## Films that contain oxygen and their band gap, surface energy, ionisation energy and mean nearest-neighbour distance

Calculations with VASP at the PBE level furnish the band gap, surface energy, ionisation energy and mean nearest-neighbour distance of the 7 films that contain oxygen collected in the following table.

```
crystal      crystal structure    film  band gap (eV)  surface energy (J/m²)  ionisation energy (eV)  mean nearest-neighbour distance (Å)
MgZnO2(100)               Ama2   8.2 Å          1.869                   1.28                    5.59                               1.9365
Al2O3(100)                C2/m  11.6 Å          4.306                   0.61                    6.93                               1.8004
Cs3ClO(010)               Pnma   9.0 Å          1.164                   0.13                    2.28                               2.8159
ZnO(11-20)            wurtzite   6.6 Å          1.434                   0.88                    6.12                               1.9275
ZrO2(100)               Pca2_1  10.6 Å          3.755                   1.09                    7.07                               2.0252
ZrHfO4(010)             P2_1/m   7.2 Å          3.599                   0.90                    5.95                               2.0206
ZnHgO2(110)               Cmmm   6.1 Å          0.184                   0.24                    5.48                               2.0041
```

Of the crystals in the table, ZrO2(100) has the highest ionisation energy, at 7.07 eV, and Cs3ClO(010) the lowest, at 2.28 eV. A higher ionisation energy tends to accompany a larger band gap in this table. Compare ZnO(11-20) with MgZnO2(100). With 6.12 eV against 5.59 eV, ZnO(11-20) has a higher ionisation energy, yet its band gap of 1.434 eV is smaller than the 1.869 eV of MgZnO2(100).